For 10 crystals that contain magnesium, the entropy at 298 K, band gap and bulk modulus were computed with PBEsol, using Quantum ESPRESSO. The results are given in the table.

| crystal | entropy at 298 K (J/(K·mol of atoms)) | band gap (eV) | bulk modulus (GPa) |
|---|---|---|---|
| Mg2Pb (antifluorite) | 38.11 | 0.000 | 38.7 |
| Mg4GePb (P4/mmm) | 34.27 | 0.000 | 45.1 |
| Mg2Cd (Cmcm) | 37.09 | 0.000 | 45.4 |
| LiMgP (half-Heusler) | 21.66 | 1.405 | 55.7 |
| Ca3MgS4 (Pm-3m) | 28.90 | 1.980 | 64.5 |
| MgSiAsP (I2_12_12_1) | 26.36 | 1.083 | 68.4 |
| LiMgCdPd (F-43m) | 33.08 | 0.000 | 77.4 |
| MgSiS3 (R-3) | 22.34 | 1.513 | 84.9 |
| LiMgN (half-Heusler) | 13.89 | 2.377 | 102.5 |
| MgGeN2 (I-42d) | 14.76 | 2.590 | 155.3 |

Crystals with a higher bulk modulus mostly have a lower entropy at 298 K, though this is a tendency and not a strict rule. LiMgCdPd and LiMgP go against this trend. LiMgCdPd has the higher bulk modulus of the two (77.4 GPa against 55.7 GPa), yet its entropy at 298 K (33.08 J/(K·mol of atoms)) is higher than that of LiMgP (21.66 J/(K·mol of atoms)).